## A table of distance to the site's neighbours and maximum gap near the Fermi level for selenium-doped crystals

Here we present distance to the site's neighbours and maximum gap near the Fermi level for 15 selenium-doped crystals, all calculated with PBEsol in GPAW.

| crystal | crystal structure | defect | mean distance to neighbours (Å) | max. gap near the Fermi level (eV) |
|---|---|---|---|---|
| Rb2IBr | P4/mmm | Se-doped, cell of 32 atoms | 3.46 | 3.29 |
| GaCuTe2 | I-42d | Se-doped, cell of 32 atoms | 2.46 | 0.31 |
| CdIBr | – | Se-doped, sheet, cell of 36 atoms | 2.61 | 2.61 |
| LiI | wurtzite | Se-doped, cell of 36 atoms | 2.60 | 3.70 |
| BaI2 | P-62m | Se-doped, cell of 27 atoms | 3.23 | 1.96 |
| Si3Ge3As2P4 | – | Se-doped, sheet, cell of 36 atoms | 2.45 | 1.29 |
| KHS | Pmc2_1 | Se-doped, cell of 24 atoms | 1.49 | 2.92 |
| Ge2PBr | – | Se-doped, sheet, cell of 32 atoms | 2.45 | 1.02 |
| AlAgAs2P2 | C2 | Se-doped, cell of 24 atoms | 2.64 | 0.44 |
| Al2Ga2SbAs3 | P-4m2 | Se-doped, cell of 32 atoms | 2.57 | 0.56 |
| Al4AsP3 | Pm | Se-doped, cell of 32 atoms | 2.54 | 1.55 |
| Si3N4 | I-43d | Se-doped, cell of 28 atoms | 2.25 | 2.09 |
| GeTe | R3m | Se-doped, cell of 32 atoms | 2.90 | 0.36 |
| GaAlSb2 | P-4m2 | Se-doped, cell of 32 atoms | 2.61 | 0.28 |
| KCl | rock salt | Se-doped, cell of 32 atoms | 3.21 | 3.77 |

The maximum gap near the Fermi level does not follow the distance to the site's neighbours in any obvious way here. Among these crystals, Se-doped KCl has the largest maximum gap near the Fermi level (3.77 eV) and Se-doped GaAlSb2 the smallest (0.28 eV).